**Sheets that contain zirconium: effective hole mass and minimum direct gap from calculation**

Each of the 8 sheets that contain zirconium in this table has its effective hole mass and minimum direct gap from a rev-vdW-DF2 calculation run in VASP.

| crystal | form | hole mass (mₑ) | minimum direct gap (eV) |
|---|---|---|---|
| ZrHfSe4 | single layer | 0.17 | 0.465 |
| ZrPtSe2S2 | 2 layers | 0.66 | 0.790 |
| ZrHf2Se6 | single layer | 0.17 | 0.565 |
| ZrNCl | single layer | 2.99 | 2.135 |
| ZrS2 | 3 layers | 0.27 | 1.604 |
| Zr2Se3S | single layer | 0.19 | 0.543 |
| ZrHfSn2S8 | single layer | 0.36 | 1.537 |
| ZrSnF6 | 2 layers | 2.30 | 4.127 |

Where the effective hole mass is larger, the minimum direct gap is usually larger too. ZrPtSe2S2 and ZrS2 do not fit the pattern. The effective hole mass of ZrPtSe2S2, 0.66 mₑ, is larger than that of ZrS2, 0.27 mₑ, but its minimum direct gap is smaller: 0.790 eV versus 1.604 eV. Among the 4 crystals that contain selenium, the mean effective hole mass is 0.30 mₑ, compared with 1.48 mₑ among the others.